**Crystals that contain sulfur and their band gaps**

Below are 15 crystals that contain sulfur with their band gaps. The values come from calculations with r2SCAN, run in VASP. The geometries used here were relaxed with another method, PBEsol. The mean atomic mass is not a calculated result. It follows from the formula.

| crystal | band gap (eV) | mean atomic mass (u) |
|---|---|---|
| AuSbS2 (R3m) | 0.000 | 96 |
| MgAl2S4 (Pnma) | 3.518 | 30 |
| KHS (Pmc2_1) | 3.467 | 24 |
| Hg4Te2SeS (Amm2) | 0.000 | 146 |
| K7LiS4 (P-43m) | 2.805 | 34 |
| LiCrS2 (P-3m1) | 1.485 | 31 |
| Ge2Sn2Te2SeS (P4mm) | 0.156 | 94 |
| TaNb2SbC2S2 (Pmm2) | 0.000 | 72 |
| Zr4Te3SeS4 (Cm) | 0.000 | 80 |
| ReWSn2S8 (Pmm2) | 0.000 | 72 |
| Zn2CdHgS4 (P3m1) | 1.204 | 72 |
| Zn3CdTe2S2 (Cmm2) | 1.213 | 78 |
| CaHf2W2S6 (P4/mmm) | 0.000 | 87 |
| Zr3Hf2S10 (I4/mmm) | 0.000 | 63 |
| Cd5Hg2S7 (R3m) | 0.809 | 85 |

Split the table into the 3 crystals that contain selenium and the rest. The mean band gap is 0.052 eV for the first group and 1.208 eV for the second. The band gap and the mean atomic mass tend to move in opposite directions. A larger band gap mostly goes with a lower mean atomic mass.

Compare Cd5Hg2S7 and Zr3Hf2S10. Cd5Hg2S7 has a larger band gap, 0.809 eV against 0.000 eV. Yet its mean atomic mass is higher, 85 u against 63 u. A further exception is Ge2Sn2Te2SeS compared with TaNb2SbC2S2. The band gap of Ge2Sn2Te2SeS is larger, 0.156 eV compared with 0.000 eV. Yet its mean atomic mass, 94 u, is higher than the 72 u of TaNb2SbC2S2.

These calculations do not show whether all of these crystals can be made. Some exist only on paper.